### Computed substitution energy and density of states near the Fermi level for a set of point defects in crystals that contain tantalum

Listed below are 16 point defects in crystals that contain tantalum with their substitution energy and density of states near the Fermi level, calculated in VASP at the PBEsol level.

| crystal | crystal structure | defect | substitution energy (eV) | DOS within 0.4 eV of the Fermi level (states/eV per atom) |
|---|---|---|---|---|
| TaNb2N3 | P-6m2 | V-doped, +1.5% biaxial strain in the (0001) plane, cell of 24 atoms | 0.523 | 0.2 |
| ScTaC2 | R-3m | B-doped, cell of 28 atoms | 1.122 | 0.2 |
| TaN | NiAs type | O-doped, −1.5% biaxial strain in the (0001) plane, cell of 36 atoms | -1.068 | 0.2 |
| Ta3WN4 | P-6m2 | Bi-doped, cell of 32 atoms | 6.589 | 0.3 |
| Zr2Ta5C7 | C2/m | Hf-doped, cell of 28 atoms | -0.920 | 0.3 |
| ZrTaNb2N4 | P3m1 | Sb-doped, cell of 32 atoms | 6.054 | 0.3 |
| TiTaC2 | R-3m | W-doped, cell of 32 atoms | 1.527 | 0.3 |
| TaGe2 | P6_222 | As-doped, cell of 27 atoms | 0.123 | 0.3 |
| Ta4W2CN5 | Pm | O-doped, cell of 24 atoms | -0.636 | 0.3 |
| Sc3Ta3Al2N2 | Amm2 | Zn-doped, cell of 30 atoms | 0.257 | 0.6 |
| Ta2W2Mo | R3m | Ti-doped, cell of 35 atoms | 0.379 | 0.6 |
| TaMo | Cmmm | Sc-doped, cell of 32 atoms | 1.133 | 0.8 |
| TiTa4Mo5 | P4/mmm | V-doped, cell of 40 atoms | -0.022 | 0.9 |
| Ta2Ni | I4/mcm | Mn-doped, cell of 24 atoms | 0.484 | 0.9 |
| TaNbAlCo | F-43m | W-doped, cell of 32 atoms | -0.080 | 1.2 |
| Ta | bcc | Na-doped, cell of 32 atoms | 3.592 | 1.3 |

Bi-doped Ta3WN4 shows the highest substitution energy in the table, 6.589 eV. The lowest substitution energy, -1.068 eV, belongs to O-doped TaN. Ordering the crystals by density of states near the Fermi level gives no recognisable order in the substitution energy. All defects carry no charge. Their energies refer to exchange of atoms with the pure elements.